The table lists the mean nearest-neighbour distance and interlayer binding energy of 7 sheets that contain tellurium, calculated with PET-OMat-S+D3(BJ) in UPET.

```
crystal                            form  mean nearest-neighbour distance (Å)  binding energy of the two layers (J/m²)
Bi2Te3          turned 180°, Te over Te                                3.091                                     0.19
InTe         parallel, Te over a hollow                                2.823                                     0.31
Bi2TeSe2        turned 180°, Se over Bi                                2.943                                     0.33
MnBi2Te4           parallel, Te over Bi                                2.974                                     0.37
Sb2Te2Se  parallel, Se over a deeper Te                                2.951                                     0.39
WTeS                 parallel, S over W                                2.525                                     0.59
MoTeS        parallel, Te over a hollow                                2.515                                     0.62
```

A higher interlayer binding energy generally goes with a smaller mean nearest-neighbour distance, although not in every case. The tendency does not hold for MnBi2Te4 and InTe. Although MnBi2Te4 has a higher interlayer binding energy, 0.37 J/m² compared with 0.31 J/m², its mean nearest-neighbour distance of 2.974 Å is larger than the 2.823 Å of InTe. Bi2Te3 shows the largest mean nearest-neighbour distance, 3.091 Å. At the other end, MoTeS has the smallest mean nearest-neighbour distance, 2.515 Å.